# Crystals that contain carbon compared by Fermi velocity and density of states near the Fermi level

Values: Fermi velocity and density of states near the Fermi level of 10 crystals that contain carbon, obtained from r2SCAN+rVV10 calculations run in VASP. Before these calculations, the structures were relaxed using rev-vdW-DF2. Unlike the other columns, the mean atomic mass is fixed by the formula.

| crystal | mean Fermi velocity (×10⁵ m/s) | mean atomic mass (u) | DOS within 0.2 eV of the Fermi level (states/eV per atom) |
|---|---|---|---|
| SiPb2C (P-6m2) | 4.077 | 113.6 | 0.68 |
| GePbTeC (P3m1) | 13.062 | 104.9 | 0.22 |
| GePbCS (P3m1) | 5.594 | 81.0 | 0.47 |
| MoGeSnC (R3m) | 4.105 | 74.8 | 0.83 |
| VGeSnC (R3m) | 5.900 | 63.6 | 0.50 |
| TiSiSnC (R3m) | 2.932 | 51.7 | 0.47 |
| SiGe2C (P3m1) | 6.849 | 46.3 | 0.37 |
| TiPbSeC (P3m1) | 6.216 | 86.5 | 0.41 |
| BeSnTeC (R3m) | 7.342 | 66.8 | 0.54 |
| SiSnPbC (Pmm2) | 9.467 | 91.5 | 0.25 |

Crystals with a higher density of states near the Fermi level mostly have a lower Fermi velocity. BeSnTeC goes against this: its density of states near the Fermi level is higher than that of GePbCS (0.54 states/eV per atom against 0.47 states/eV per atom), yet its Fermi velocity is higher (7.342 ×10⁵ m/s against 5.594 ×10⁵ m/s). MoGeSnC has the highest density of states near the Fermi level in the table, 0.83 states/eV per atom, and GePbTeC the lowest, 0.22 states/eV per atom.